We start with a table of 14 crystals of space group R3m. Its columns show the mean nearest-neighbour distance and density of states near the Fermi level, each calculated with Quantum ESPRESSO at the PBEsol level.

<table>
<tr><th>crystal</th><th>mean nearest-neighbour distance (Å)</th><th>DOS within 0.2 eV of the Fermi level (states/eV per atom)</th></tr>
<tr><td>In5Sb3As2</td><td>2.718</td><td>0.047</td></tr>
<tr><td>Hg2TeS</td><td>2.612</td><td>0.088</td></tr>
<tr><td>Ga4Sb2PN</td><td>2.317</td><td>0.173</td></tr>
<tr><td>Sc2Hf3PC4</td><td>2.310</td><td>0.263</td></tr>
<tr><td>HfTaNb2C4</td><td>2.231</td><td>0.299</td></tr>
<tr><td>HfTi2Nb2N5</td><td>2.161</td><td>0.370</td></tr>
<tr><td>ZnCuTeS</td><td>2.317</td><td>0.382</td></tr>
<tr><td>TiVCN</td><td>2.069</td><td>0.408</td></tr>
<tr><td>Nb4C3</td><td>2.182</td><td>0.438</td></tr>
<tr><td>AlFeAs2Se6</td><td>2.416</td><td>0.537</td></tr>
<tr><td>KTiPI</td><td>2.761</td><td>0.557</td></tr>
<tr><td>HfNb2V2N5</td><td>2.130</td><td>0.590</td></tr>
<tr><td>HfNbC</td><td>2.195</td><td>0.643</td></tr>
<tr><td>TiNi2Cu</td><td>2.494</td><td>1.278</td></tr>
</table>

The mean nearest-neighbour distance ranges from 2.069 Å for TiVCN up to 2.761 Å for KTiPI. Knowing the mean nearest-neighbour distance of a crystal in this table tells us little about its density of states near the Fermi level.